# How films with (101) faces differ in mean nearest-neighbour distance and density of states near the Fermi level

None of the values below were measured. The mean nearest-neighbour distance and density of states near the Fermi level of these 12 films with (101) faces were calculated with PBE in VASP 6.6.1.

```
crystal        crystal structure                    film  mean nearest-neighbour distance (Å)  DOS within 0.2 eV of the Fermi level (states/eV per atom)
CoIrSi4(101)              P4/mmm                   6.4 Å                                 2.31                                                       0.49
CoSn2(101)                I4/mcm                   4.2 Å                                 2.63                                                       1.09
AlNiRu2(101)                   –  8 Å, Al at the surface                                 2.55                                                       1.23
La2InCu2(101)             P4/mbm                   5.3 Å                                 2.74                                                       0.90
Sc2Co(101)                I4/mcm                   6.3 Å                                 2.51                                                       1.20
Cu4SO3(101)                    –  10 Å, S at the surface                                 1.96                                                       0.49
LaMn2Ge2(101)             I4/mmm                  11.4 Å                                 2.56                                                       0.77
WSi2(101)                 I4/mmm                  12.0 Å                                 2.58                                                       0.43
PdPt(101)                 P4/mmm                   6.8 Å                                 2.74                                                       2.19
ZnIn2(101)                I4/mcm                   8.6 Å                                 2.88                                                       0.47
Ni2B(101)                 I4/mcm                   8.1 Å                                 2.05                                                       0.63
BaMn2P2(101)              I4/mmm                   3.6 Å                                 2.43                                                       0.90
```

As for density of states near the Fermi level and mean nearest-neighbour distance, the table gives no sign that one tracks the other. Looking at mean nearest-neighbour distance alone, ZnIn2(101) leads with 2.88 Å, and Cu4SO3(101) trails with 1.96 Å.